The table below covers 10 point defects in crystals that contain oxygen. The maximum gap near the Fermi level, change in volume per atom and distance to the site's neighbours in it were calculated with PBE+D3(BJ), using VASP.

| crystal | crystal structure | defect | max. gap near the Fermi level (eV) | change in volume (%) | mean distance to neighbours (Å) |
|---|---|---|---|---|---|
| NiO2 | P-3m1 | Cu-doped, −0.5% biaxial strain in the (0001) plane, cell of 27 atoms | 0.300 | -0.393 | 1.929 |
| Al3NO3 | R-3m | Ge-doped, cell of 28 atoms | 0.619 | 7.635 | 2.254 |
| Hg2SiO4 | Fddd | Al-doped, cell of 28 atoms | 1.133 | -0.891 | 1.780 |
| HfSnO4 | P-3m1 | N-doped, cell of 24 atoms | 1.262 | -0.041 | 2.130 |
| NaInO2 | R-3m | 25% Pb | 1.339 | 8.678 | 2.544 |
| CdH2O2 | P-3m1 | Ga-doped, cell of 45 atoms | 1.634 | -0.305 | 2.036 |
| AlInO3 | R3m | 4.76% N | 1.740 | 0.426 | 1.906 |
| Na2O | antifluorite | Li-doped, cell of 48 atoms | 2.138 | -1.273 | 2.252 |
| CaH2O2 | P-3m1 | N-doped, cell of 30 atoms | 3.199 | 1.027 | 1.030 |
| LuIO | P4/nmm | Br-doped, cell of 24 atoms | 3.304 | -1.146 | 3.674 |

Among these crystals, Br-doped LuIO has the largest distance to the site's neighbours, 3.674 Å, while N-doped CaH2O2 has the smallest, 1.030 Å. Knowing the distance to the site's neighbours of a crystal in this table doesn't really tell you much about its maximum gap near the Fermi level.